### Band gap and mean nearest-neighbour distance calculated for crystals of space group P-1

Calculations with PBE+D3(BJ) in VASP provided the band gap and mean nearest-neighbour distance of the 14 crystals of space group P-1 listed here.

| crystal | band gap (eV) | mean nearest-neighbour distance (Å) |
|---|---|---|
| IO3 | 1.781 | 1.8683 |
| Hf3Se2S4 | 0.625 | 2.5609 |
| LiBH8O7 | 4.029 | 1.1393 |
| NaBH8O7 | 3.984 | 1.1529 |
| RbBH8O7 | 3.881 | 1.1881 |
| KBH8O7 | 3.931 | 1.1695 |
| ReSeS | 1.084 | 2.4142 |
| AgSiF6 | 0.000 | 1.7646 |
| TiBr3 | 0.000 | 2.5420 |
| NaH4C3N3O4 | 4.582 | 1.2243 |
| GeSnSe4 | 0.000 | 2.6162 |
| MgZnBr3Cl | 3.428 | 2.5753 |
| P2S3 | 1.710 | 2.1328 |
| LiAgAu2Br8 | 0.319 | 2.5261 |

- GeSnSe4 shows the largest mean nearest-neighbour distance in the table, 2.6162 Å, while LiBH8O7 shows the smallest, 1.1393 Å.
- As a tendency, the band gap is smaller for the crystals with a larger mean nearest-neighbour distance.
- The tendency fails for MgZnBr3Cl and AgSiF6. Although MgZnBr3Cl has the larger mean nearest-neighbour distance, 2.5753 Å against 1.7646 Å, its band gap of 3.428 eV is larger than the 0.000 eV of AgSiF6.
- The series LiBH8O7 1.1393 Å, NaBH8O7 1.1529 Å, KBH8O7 1.1695 Å, RbBH8O7 1.1881 Å differs in one element only, taken down its group, and the mean nearest-neighbour distance increases throughout.